**Calculated maximum zone-centre phonon frequency without LO shift, minimum optical phonon frequency and formation energy for crystals that contain zirconium**

Calculated quantities: maximum zone-centre phonon frequency without LO shift, minimum optical phonon frequency and formation energy. Set: 9 crystals that contain zirconium. Method: SevenNet-l3i5. Program: SevenNet.

```
crystal              max. phonon at Γ, no LO shift (cm⁻¹)  min. optical phonon at Γ (cm⁻¹)  formation energy (eV/atom)
ZrV3Si8 (Cm)                                       483.41                           -39.05                       -0.41
Zr5AuSn3 (P6_3/mcm)                                199.64                           -35.11                       -0.58
ZrTi3S8 (C222)                                     419.37                           -93.16                       -1.21
ZrTiN (Cmmm)                                       492.96                            53.58                       -1.29
ZrHf4CN4 (R3m)                                     601.76                            68.86                       -1.65
Sr2ZrRuO6 (I4/m)                                   770.39                           -51.47                       -2.51
Zr4NbO10 (Immm)                                    618.55                          -159.12                       -3.05
Ca2ZrTiO6 (Pmm2)                                   736.47                            73.62                       -3.11
Zr3HfO8 (C2/m)                                     751.93                            93.12                       -3.35
```

The largest value of formation energy is found for ZrV3Si8, the smallest for Zr3HfO8. The two values are -0.41 eV/atom and -3.35 eV/atom. On the whole, formation energy decreases as maximum zone-centre phonon frequency without LO shift increases. Entries with a higher maximum zone-centre phonon frequency without LO shift mostly show a lower formation energy. Compare Sr2ZrRuO6 (maximum zone-centre phonon frequency without LO shift 770.39 cm⁻¹, formation energy -2.51 eV/atom) with Ca2ZrTiO6 (maximum zone-centre phonon frequency without LO shift 736.47 cm⁻¹, formation energy -3.11 eV/atom). Here the crystal with the higher maximum zone-centre phonon frequency without LO shift has the higher formation energy. Splitting the table into the 4 crystals that contain oxygen and the remainder gives mean formation energies of -3.00 eV/atom and -1.03 eV/atom, respectively. A negative value in this table is to be read as an imaginary frequency. Where one occurs, the structure is not stable in the form considered.